Poisson's ratio, elastic constant C33 and elastic constant C12 of crystals that contain gallium

Here we look at 10 crystals that contain gallium. Their Poisson's ratio, elastic constant C33 and elastic constant C12 were calculated with PBE+D3 in CP2K and are given in the table.

| crystal | structure | Poisson's ratio | C33 (GPa) | C12 (GPa) |
|---|---|---|---|---|
| GaAlN2 | P4/mmm | 0.1954 | 389 | 17 |
| GaBP2 | R3m | 0.1960 | 282 | 49 |
| GaBSbAs | R3m | 0.1975 | 188 | 34 |
| GaAlAs2 | P4/mmm | 0.3723 | 153 | 84 |
| Ga3In2As4P | R3m | 0.2638 | 121 | 38 |
| GaInS3 | R3c | 0.3922 | 112 | 79 |
| AlGa2As2P | I-4m2 | 0.2423 | 111 | 24 |
| GaAgSe2 | I-42d | 0.3696 | 65 | 49 |
| GaAgTe2 | I-42d | 0.3462 | 57 | 39 |
| Ga2SeS | P-6m2 | 0.2372 | 55 | 26 |

GaAlAs2 has the highest elastic constant C12 here, 84 GPa, while GaAlN2 has the lowest elastic constant C12, 17 GPa. The elastic constant C12 and the Poisson's ratio mostly rise together here. Not every pair fits. GaBP2 has an elastic constant C12 of 49 GPa and AlGa2As2P one of 24 GPa, so the elastic constant C12 of GaBP2 is higher, but the Poisson's ratio of GaBP2 is lower: 0.1960, compared with 0.2423 for AlGa2As2P.

It is worth keeping in mind that such calculations cannot tell us whether each of these crystals can be made, and a few exist only on paper.